Crystals that contain cadmium: mean nearest-neighbour distance, formation energy and transverse speed of sound

The mean nearest-neighbour distance, formation energy and transverse speed of sound shown here were obtained from PBE+D3(BJ) calculations in VASP for 7 crystals that contain cadmium.

| crystal | structure | mean nearest-neighbour distance (Å) | formation energy (eV/atom) | transverse speed of sound (km/s) |
|---|---|---|---|---|
| Mg3CdO4 | P-43m | 2.012 | -2.2728 | 3.0 |
| CdO | rock salt | 2.371 | -1.0815 | 2.5 |
| CdS | wurtzite | 2.537 | -0.6738 | 1.8 |
| CdSe | wurtzite | 2.649 | -0.5454 | 1.5 |
| CdS | rock salt | 2.713 | -0.6237 | 2.5 |
| CdSe | rock salt | 2.830 | -0.4914 | 2.1 |
| CdSe | NiAs type | 2.844 | -0.4578 | 1.4 |

Mg3CdO4 had the highest transverse speed of sound of all the crystals, 3.0 km/s, whereas the transverse speed of sound of CdSe (NiAs type) was the lowest, 1.4 km/s. I found that a higher transverse speed of sound usually went together with a lower formation energy. An exception to this was CdS (rock salt): its transverse speed of sound (2.5 km/s) was higher than that of CdS (wurtzite) (1.8 km/s), but its formation energy (-0.6237 eV/atom) was higher than that of CdS (wurtzite) (-0.6738 eV/atom). Averaged over the 3 crystals that contain selenium, the transverse speed of sound was 1.7 km/s. For the other crystals it was 2.5 km/s.